The table covers 9 crystals of space group P2/m. Their maximum atomic spin moment and volume per atom were not measured but calculated, using PBEsol as implemented in VASP 6.6.1.

| crystal | max. spin moment of an atom (μB) | volume per atom (Å³) |
|---|---|---|
| MnFeNi3Pd3 | 3.6 | 12.5 |
| Cr3RuAs4 | 2.6 | 15.5 |
| Ni5Pd3 | 0.8 | 12.1 |
| CoNiPdPt | 1.9 | 12.9 |
| TiTaV2O8 | 1.3 | 10.5 |
| MnCoAs2P2 | 0.6 | 13.8 |
| HfV3O8 | 1.2 | 10.4 |
| FeNi3 | 2.6 | 10.6 |
| NiAu2Pt | 0.2 | 14.9 |

The volume per atom was largest for Cr3RuAs4 and smallest for HfV3O8, with values of 15.5 Å³ and 10.4 Å³. In this set, the volume per atom did not follow the maximum atomic spin moment in any clear way.